**Comparing electronic permittivity, static permittivity, density and Debye temperature across crystals of space group P2_1 that contain nitrogen**

We calculated electronic permittivity, static permittivity, density and Debye temperature for 7 crystals of space group P2_1 that contain nitrogen. The method was PBEsol and the program was VASP. The results are collected in the table below.

\begin{tabular}{lrrrr}
\hline
crystal & electronic relative permittivity & static relative permittivity & density (g/cm³) & elastic Debye temperature (K) \\
\hline
YAlGaN3 & 5.9 & 13.19 & 5.0 & 522.94 \\
SiGeN2O & 3.7 & 6.84 & 3.7 & 626.60 \\
AlGaInN3 & 6.0 & 10.87 & 5.7 & 571.01 \\
HfNbNO3 & 7.1 & 22.72 & 8.4 & 545.58 \\
AlNO4 & 2.7 & 6.28 & 2.6 & 442.57 \\
TiNbNO3 & 9.0 & 28.78 & 5.5 & 685.84 \\
ZrNbNO3 & 7.4 & 24.08 & 6.1 & 613.67 \\
\hline
\end{tabular}

The density is highest for HfNbNO3 (8.4 g/cm³) and lowest for AlNO4 (2.6 g/cm³). Compare the columns for density and electronic permittivity. Where the density is higher, the electronic permittivity is mostly higher too. HfNbNO3 and TiNbNO3 go against this tendency. HfNbNO3 has the higher density of the two (8.4 g/cm³ and 5.5 g/cm³), but its electronic permittivity of 7.1 is lower than that of TiNbNO3, which is 9.0. For the density, a mean of 6.7 g/cm³ holds for the 3 crystals that contain niobium, and a mean of 4.2 g/cm³ for the others.